Listed below are the mean nearest-neighbour distance and surface energy of 12 films with (111) faces, as calculated with PET-MAD-S 1.6 in UPET.

| crystal | crystal structure | film | mean nearest-neighbour distance (Å) | surface energy (J/m²) |
|---|---|---|---|---|
| Ac3La(111) | Cu3Au type | 15.7 Å | 3.80 | 0.6 |
| Mg3Sc(111) | Cu3Au type | 7.8 Å | 3.15 | 0.9 |
| Rb2SbBr6(111) | Fm-3m | 18.4 Å | 2.91 | 0.1 |
| ZnAg3(111) | Cu3Au type | 4.6 Å | 2.80 | 0.8 |
| Nb(111) | bcc | 8.5 Å | 2.69 | 2.6 |
| W(111) | bcc | 21.1 Å | 2.68 | 4.0 |
| HfIr3(111) | Cu3Au type | 4.6 Å | 2.67 | 2.7 |
| Ru(111) | fcc | 6.6 Å | 2.61 | 2.4 |
| Cu3Au(111) | Cu3Au type | 6.5 Å | 2.58 | 1.3 |
| SrF2(111) | fluorite | 13.2 Å | 2.49 | 0.5 |
| Mo(111) | bcc | 3.6 Å | 2.45 | 3.2 |
| CaF2(111) | fluorite | 6.2 Å | 2.33 | 0.5 |

Between surface energy and mean nearest-neighbour distance there is no evident trend across the listed crystals.